Here we report calculated change in volume per atom and distance to the site's neighbours for 11 point defects in crystals that contain indium. All values come from PET-OMAD-S calculations run in UPET.

```
crystal    crystal structure                                             defect  change in volume (%)  mean distance to neighbours (Å)
GaInAsP                   Cm                         Zn-doped, cell of 36 atoms                  -1.5                             2.38
In2Pt           antifluorite                                           12.5% Sn                   3.2                             2.96
In2AsN                  P3m1                                           16.7% Cd                  -0.3                             2.28
Y3Sc2InN6               Pmm2                                            8.33% O                  -0.4                             2.39
Mg5In                  P-62m                         Cd-doped, cell of 36 atoms                  -0.5                             3.13
InAu3                   Pmmn                                             25% Ga                  -1.6                             2.89
InBi                  P4/nmm  6.25% Sn, +0.5% biaxial strain in the (001) plane                  -0.7                             3.16
In                       fcc                         Cd-doped, cell of 27 atoms                  -0.6                             3.28
YScInN3                 C2/m                                           16.7% Ge                  -0.6                             2.26
In2O3                   R-3c                                           12.5% Ga                  -3.2                             2.05
AlInP2                  P3m1                         Ga-doped, cell of 36 atoms                   0.0                             2.40
```

Knowing the distance to the site's neighbours of a crystal in this set says little about its change in volume per atom. Cd-doped In has the largest distance to the site's neighbours in the table, at 3.28 Å, and In2O3 with 12.5% Ga has the smallest distance to the site's neighbours, at 2.05 Å.